# Calculated mean nearest-neighbour distance and surface energy of films that contain silicon

For each of the 9 films that contain silicon below, the mean nearest-neighbour distance and surface energy were calculated with PET-MAD-S 1.6, using UPET.

| crystal | crystal structure | film | mean nearest-neighbour distance (Å) | surface energy (J/m²) |
|---|---|---|---|---|
| Sr2Si(010) | Pnma | 5.2 Å | 3.06 | 0.476 |
| Si3Ge2C(11-20) | P3m1 | 7.3 Å | 2.13 | 0.801 |
| SiGe2C(11-20) | P3m1 | 5.4 Å | 2.05 | 1.030 |
| PdRuSiGe(100) | P2_1 | 14.4 Å | 2.46 | 1.517 |
| ZrTiSi4(010) | Pmmn | 7.2 Å | 2.49 | 1.743 |
| ZrTiSi2(100) | Pmn2_1 | 7.4 Å | 2.50 | 1.981 |
| TiSiC2(11-20) | R3m | 9.6 Å | 1.89 | 2.053 |
| WMoSi4(100) | C2/m | 7.8 Å | 2.53 | 2.128 |
| TaSi2(0001) | P6_222 | 6.6 Å | 2.55 | 2.288 |

Sr2Si(010) has the largest mean nearest-neighbour distance in the table, at 3.06 Å, while TiSiC2(11-20) has the smallest, at 1.89 Å. Knowing the mean nearest-neighbour distance of a crystal in this set gives little indication of its surface energy.